For 14 point defects in crystals that contain silicon, we compute the density of states near the Fermi level and change in volume per atom with LDA, using VASP 6.6.1, and collect the results in the table below.

```json
[
  {"crystal": "LaSi", "crystal structure": "Pnma", "defect": "6.25% In", "DOS within 0.4 eV of the Fermi level (states/eV per atom)": 0.821, "change in volume (%)": 1.521},
  {"crystal": "Ti3Co3Si2Ge", "crystal structure": "P-62m", "defect": "25% As", "DOS within 0.4 eV of the Fermi level (states/eV per atom)": 0.762, "change in volume (%)": 0.564},
  {"crystal": "ZrTiW2Si4", "crystal structure": "Pmm2", "defect": "Sb-doped, cell of 32 atoms", "DOS within 0.4 eV of the Fermi level (states/eV per atom)": 0.560, "change in volume (%)": 1.926},
  {"crystal": "TiSi", "crystal structure": "Pnma", "defect": "25% Bi", "DOS within 0.4 eV of the Fermi level (states/eV per atom)": 0.541, "change in volume (%)": 12.474},
  {"crystal": "BaAlSi", "crystal structure": "P-6m2", "defect": "La-doped, cell of 24 atoms", "DOS within 0.4 eV of the Fermi level (states/eV per atom)": 0.486, "change in volume (%)": -2.853},
  {"crystal": "TiNiSi2", "crystal structure": "P4/mmm", "defect": "25% Pd", "DOS within 0.4 eV of the Fermi level (states/eV per atom)": 0.485, "change in volume (%)": 3.085},
  {"crystal": "TiMoSi2", "crystal structure": "Pmm2", "defect": "Ge-doped, cell of 32 atoms", "DOS within 0.4 eV of the Fermi level (states/eV per atom)": 0.471, "change in volume (%)": 0.456},
  {"crystal": "Ti2PtIrSi4", "crystal structure": "Pm", "defect": "25% Hf, +1.5% biaxial strain in the (100) plane", "DOS within 0.4 eV of the Fermi level (states/eV per atom)": 0.446, "change in volume (%)": 1.632},
  {"crystal": "TaMoSi3Ge", "crystal structure": "P4mm", "defect": "16.7% Zn", "DOS within 0.4 eV of the Fermi level (states/eV per atom)": 0.393, "change in volume (%)": 1.139},
  {"crystal": "Li4HgRh2Si", "crystal structure": "R3m", "defect": "Ge-doped, cell of 32 atoms", "DOS within 0.4 eV of the Fermi level (states/eV per atom)": 0.384, "change in volume (%)": 0.731},
  {"crystal": "NiSi2", "crystal structure": "fluorite", "defect": "12.5% Bi", "DOS within 0.4 eV of the Fermi level (states/eV per atom)": 0.350, "change in volume (%)": 11.729},
  {"crystal": "WSi2", "crystal structure": "I4/mmm", "defect": "As-doped, cell of 27 atoms", "DOS within 0.4 eV of the Fermi level (states/eV per atom)": 0.164, "change in volume (%)": 0.886},
  {"crystal": "Si7Ge6C", "crystal structure": "Cm", "defect": "14.3% Ga", "DOS within 0.4 eV of the Fermi level (states/eV per atom)": 0.161, "change in volume (%)": 0.719},
  {"crystal": "SiGe2Sn", "crystal structure": "P3m1", "defect": "Ga-doped, cell of 36 atoms", "DOS within 0.4 eV of the Fermi level (states/eV per atom)": 0.110, "change in volume (%)": -1.528}
]
```

Sorting the crystals by density of states near the Fermi level does not bring the change in volume per atom into any clear order. LaSi with 6.25% In has the highest density of states near the Fermi level in the table (0.821 states/eV per atom), and Ga-doped SiGe2Sn has the lowest density of states near the Fermi level (0.110 states/eV per atom).